**Calculated density of states near the Fermi level and volume per atom for crystals that contain carbon**

This table covers density of states near the Fermi level and volume per atom for 14 crystals that contain carbon. The numbers come from calculations. They were run in VASP with PBE.

| crystal | DOS within 0.2 eV of the Fermi level (states/eV per atom) | volume per atom (Å³) |
|---|---|---|
| SiGe2C (P-4m2) | 0.07 | 17.014 |
| Si2GeC3 (Imm2) | 0.24 | 11.312 |
| ZrTa4C5 (R-3m) | 0.28 | 11.546 |
| TaNb2C3 (I4/mmm) | 0.31 | 11.256 |
| Ta3Nb2C5 (I4/mmm) | 0.34 | 11.245 |
| Ta2Nb2WC5 (Imm2) | 0.40 | 11.084 |
| GdNi2B2C (I4/mmm) | 0.48 | 11.044 |
| Ta2Nb3C2N3 (Amm2) | 0.50 | 11.176 |
| Nb4ZnPbC2 (P-6m2) | 0.50 | 15.698 |
| ZrMoCS (P-6m2) | 0.50 | 14.169 |
| Ti4CN2 (I4/mmm) | 0.62 | 11.108 |
| Ru4GeC3 (R3m) | 0.70 | 12.943 |
| VWCO (P3m1) | 0.90 | 11.721 |
| V6Cu2CO (P4/mmm) | 1.05 | 12.071 |

V6Cu2CO has the highest density of states near the Fermi level in the table, at 1.05 states/eV per atom. SiGe2C has the lowest, at 0.07 states/eV per atom. Compare the volume per atom with the density of states near the Fermi level. No clear pattern appears. A similar volume per atom does not mean a similar density of states near the Fermi level. ZrTa4C5 has 11.546 Å³ and VWCO has 11.721 Å³. Yet their density of states near the Fermi level values are 0.28 states/eV per atom and 0.90 states/eV per atom.

PBE tends to overestimate volumes slightly. This makes its densities slightly too low.